This table covers 11 crystals of space group R-3m. Listed are formation energy and volume per atom, calculated at the SevenNet-l3i5 level with SevenNet. Mean atomic mass is taken from the formula and is not an output of the calculations.

| crystal | formation energy (eV/atom) | mean atomic mass (u) | volume per atom (Å³) |
|---|---|---|---|
| BaPbF4 | -3.1748 | 70.1 | 19.27 |
| Sr3Zr2Nb2O12 | -2.9798 | 43.3 | 14.57 |
| MgZnO2 | -2.0026 | 30.4 | 9.92 |
| CsLuSe2 | -1.7024 | 116.5 | 31.87 |
| Ti8C5 | -0.8105 | 34.1 | 12.47 |
| Zr5Al2C3 | -0.7295 | 54.6 | 16.68 |
| K4HgP2 | -0.4074 | 59.8 | 36.55 |
| MgGeN2 | -0.3673 | 31.2 | 9.79 |
| SrAg4As2 | -0.3343 | 95.6 | 21.56 |
| InAlN2 | -0.3289 | 42.5 | 10.77 |
| Ni2Cu3 | 0.0007 | 61.6 | 11.39 |

Of all entries, K4HgP2 shows the largest volume per atom and MgGeN2 the smallest: 36.55 Å³ against 9.79 Å³. The table shows a tendency for mean atomic mass to be higher where volume per atom is larger. Sr3Zr2Nb2O12 and Ni2Cu3 do not fit this pattern. Volume per atom is larger for Sr3Zr2Nb2O12 (14.57 Å³ against 11.39 Å³), while its mean atomic mass is lower (43.3 u against 61.6 u).